So far, 14 crystals with the fcc structure have been calculated with SCAN in VASP, and their lattice parameter a and density are listed in the table.

| crystal | a (Å) | density (g/cm³) |
|---|---|---|
| Ir | 3.7874 | 23.5 |
| Pt | 3.8963 | 21.9 |
| W | 3.9774 | 19.4 |
| Bi | 4.9818 | 11.2 |
| Pb | 4.9803 | 11.1 |
| Ag | 4.0771 | 10.6 |
| Fe | 3.4014 | 9.4 |
| Cu | 3.5588 | 9.4 |
| Nb | 4.2223 | 8.2 |
| Zn | 3.8151 | 7.8 |
| Sn | 4.8054 | 7.1 |
| Zr | 4.5273 | 6.5 |
| Al | 4.0045 | 2.8 |
| Li | 4.3619 | 0.6 |

No clear connection between lattice parameter a and density appears in these results. For Ir and Zn, the lattice parameter a is about the same (3.7874 Å, 3.8151 Å), while the density differs clearly (23.5 g/cm³, 7.8 g/cm³). Ranked by lattice parameter a, Bi stands at the top with 4.9818 Å and Fe at the bottom with 3.4014 Å.